**Crystals that contain nitrogen and their volume per atom and density**

For 13 crystals that contain nitrogen, we compute the volume per atom and density with r2SCAN+D4, using VASP 6.6.1, and collect the results in the table below. We obtain the mean atomic mass from the formula, not from the calculations.

```
crystal  structure  volume per atom (Å³)  mean atomic mass (u)  density (g/cm³)
ZnSn2N2      P-4m2                  17.3                 66.16             6.36
NdN      rock salt                  16.6                 79.12             7.93
Ta2N     CdI2 type                  13.3                125.30            15.60
TaN         P6/mmm                  11.5                 97.48            14.06
HfN      rock salt                  11.4                 96.25            14.01
TaN          P-62m                  11.4                 97.48            14.25
TaN      rock salt                  10.6                 97.48            15.24
TiN      rock salt                   9.4                 30.94             5.44
TcN2      fluorite                   9.4                 41.67             7.38
BN            Fmm2                   9.0                 12.41             2.29
BN        P6_3/mmc                   8.9                 12.41             2.31
AlN      rock salt                   8.1                 20.49             4.18
CrN        WC type                   7.9                 33.00             6.90
```

ZnSn2N2 has the largest volume per atom in the table (17.3 Å³), and CrN has the smallest volume per atom (7.9 Å³). Crystals with a higher mean atomic mass tend to have a larger volume per atom as well. The trend breaks for TaN (P-62m) and ZnSn2N2. Although the mean atomic mass of TaN (P-62m) is higher (97.48 u, compared with 66.16 u for ZnSn2N2), the volume per atom of TaN (P-62m) is smaller (11.4 Å³, compared with 17.3 Å³). We find a further exception in TaN (rock salt) and NdN. Although TaN (rock salt) has the higher mean atomic mass (97.48 u for TaN (rock salt), 79.12 u for NdN), its volume per atom of 10.6 Å³ is smaller than the 16.6 Å³ of NdN.